The table lists the band gap and ionisation energy of 12 films with (111) faces that contain chlorine, calculated with PBE in GPAW.

| crystal | crystal structure | film | band gap (eV) | ionisation energy (eV) |
|---|---|---|---|---|
| Rb2TiCl6(111) | Fm-3m | 11.8 Å | 2.2 | 6.7 |
| Cs2TeCl6(111) | Fm-3m | 18.7 Å | 2.8 | 6.1 |
| Cs2PbCl6(111) | Fm-3m | 6.3 Å | 1.7 | 6.9 |
| K2PdCl6(111) | Fm-3m | 11.5 Å | 1.3 | 6.9 |
| Rb2TeCl6(111) | Fm-3m | 12.2 Å | 2.7 | 6.2 |
| Si3Cl(111) | – | 10 Å, H-capped, Cl at the surface | 1.0 | 5.8 |
| BaCl2(111) | fluorite | 17.1 Å | 5.3 | 7.1 |
| Ca2ClF3(111) | – | 13 Å, Cl at the surface | 5.5 | 8.6 |
| Sr3Cl2F4(111) | – | 10 Å, Cl at the surface | 5.4 | 8.6 |
| CaCl2(111) | fluorite | 7.6 Å | 5.1 | 7.4 |
| Si4Cl(111) | – | 13 Å, H-capped, Cl at the surface | 0.9 | 5.7 |
| Sr3H4Cl2(111) | – | 10 Å, Cl at the surface | 2.1 | 6.4 |

The ionisation energy and the band gap mostly rise together across the table. One exception is K2PdCl6(111). It has a higher ionisation energy than Cs2TeCl6(111), 6.9 eV against 6.1 eV, but a smaller band gap, 1.3 eV against 2.8 eV. Cs2PbCl6(111) and Rb2TeCl6(111) form a further exception: Cs2PbCl6(111) has the higher ionisation energy (6.9 eV against 6.2 eV), yet its band gap is smaller than that of Rb2TeCl6(111) (1.7 eV against 2.7 eV).